Each row of the table is one of 12 sheets that contain sulfur, and the columns give the density of states near the Fermi level and interlayer binding energy. These values were obtained by calculation with PBE+D3(BJ) in VASP.

```
crystal                         form  DOS within 0.2 eV of the Fermi level (states/eV per atom)  binding energy of the two layers (J/m²)
ZnAl2S4       turned 180°, S over Al                                                        0.1                                    0.721
Pt2TeS           parallel, S over Pt                                                        0.6                                    0.674
NbSeS     parallel, Se over a hollow                                                        0.9                                    0.561
TaS2     parallel, S over a deeper S                                                        0.5                                    0.558
VS2            turned 180°, S over V                                                        0.4                                    0.544
TaSeS           parallel, Se over Ta                                                        0.8                                    0.536
TiSeS        turned 180°, Se over Se                                                        0.3                                    0.477
NbSO       parallel, O over a hollow                                                        1.2                                    0.452
Ta2SiS2           parallel, S over S                                                        0.3                                    0.392
NbS2              parallel, S over S                                                        0.8                                    0.380
MnS2             parallel, S over Mn                                                        0.4                                    0.338
HfTeS         turned 180°, Te over S                                                        0.2                                    0.282
```

- For density of states near the Fermi level, the table runs from 0.1 states/eV per atom for ZnAl2S4 up to 1.2 states/eV per atom for NbSO.
- Knowing the density of states near the Fermi level of a crystal in this table tells you little about its interlayer binding energy.
- Splitting the table helps here. Crystals that contain niobium, 3 in all, average 1.0 states/eV per atom in density of states near the Fermi level, and the rest average 0.4 states/eV per atom.